The table below lists the density and shear modulus of 10 crystals that contain sodium, all calculated with PBEsol in the unnamed plane-wave code.

```
crystal      structure  density (g/cm³)  shear modulus (GPa)
KNaMnCl6          P312              2.2                 4.52
NaGaTe2         I4/mcm              5.2                10.39
Na2Ag3Cl5         C2/m              4.4                11.15
Na3Li3CdBr8       C2/m              3.8                11.54
Na4Mg4Sb3P          Cm              2.7                12.57
NaCdP           P6_3mc              3.7                16.58
Na4Zn3HgAs4      I-42m              5.2                18.91
NaLuRhSb         F-43m              9.5                46.79
NaTaO3             R3c              7.1                67.68
NaTaO2        P6_3/mmc              9.1               113.33
```

A higher shear modulus generally goes along with a higher density in this set. Not every pair follows this pattern. Although NaCdP has a higher shear modulus than NaGaTe2, 16.58 GPa versus 10.39 GPa, its density of 3.7 g/cm³ is lower than that of NaGaTe2, which is 5.2 g/cm³. The highest density in the table belongs to NaLuRhSb (9.5 g/cm³), and the lowest to KNaMnCl6 (2.2 g/cm³). The calculations leave open whether all of these crystals can be made. Several exist, so far, only on paper.